For 10 crystals of space group Fd-3m, the band gaps listed here come from calculations with PBEsol, carried out in CP2K. One column stands apart: the mean atomic mass is read off the formula, not obtained from the calculations.

| crystal | band gap (eV) | mean atomic mass (u) |
|---|---|---|
| KSbP2 | 0.00 | 56 |
| CoCu | 0.00 | 61 |
| CsW2O6 | 0.00 | 66 |
| SnS2 | 0.96 | 61 |
| Lu2Zr2O7 | 2.18 | 59 |
| Sc2Sn2O7 | 3.00 | 40 |
| LiSbTe2 | 0.69 | 96 |
| TiCrN2 | 0.00 | 32 |
| Ir2Pb2O7 | 0.18 | 83 |
| Hf2Sb2O7 | 2.16 | 65 |

The mean atomic mass and the band gap show no clear connection in this table. Although CsW2O6 and Hf2Sb2O7 share almost the same mean atomic mass, namely 66 u and 65 u, they differ markedly in band gap, with 0.00 eV and 2.16 eV. Averaged over the 5 crystals that contain oxygen, the band gap comes to 1.50 eV. The remaining crystals average 0.33 eV.